**Volume per atom and density for a set of crystals of space group I4mm**

Below you will find 8 crystals of space group I4mm with their volume per atom and density, all of them computed with SevenNet-l3i5 in SevenNet.

```
crystal    volume per atom (Å³)  density (g/cm³)
KNaMgF4                    14.4              2.7
ZrMoO5                     20.2              3.1
NbWO5                      19.3              4.4
CoNiMoSi6                  14.0              5.0
ThCoSi3                    16.6              7.5
Ni6SiSe2                   13.1              7.6
MnFe2Ni2                   10.7              8.8
HfTa3NbC5                  11.6             12.6
```

As a rule, a higher density goes with a smaller volume per atom in this table, with some exceptions. NbWO5 and KNaMgF4 go against this. The density of NbWO5 is higher (4.4 g/cm³ against 2.7 g/cm³), but its volume per atom is larger than that of KNaMgF4 (19.3 Å³ against 14.4 Å³). It might seem that NbWO5, with the larger volume per atom, should be less dense than KNaMgF4. It is denser, though, because its atoms are heavier on average, at 51 u compared with 23 u. The 3 crystals that contain nickel have a mean volume per atom of 12.6 Å³, the others one of 16.4 Å³. ZrMoO5 has the largest volume per atom in the table, 20.2 Å³, and MnFe2Ni2 the smallest, 10.7 Å³.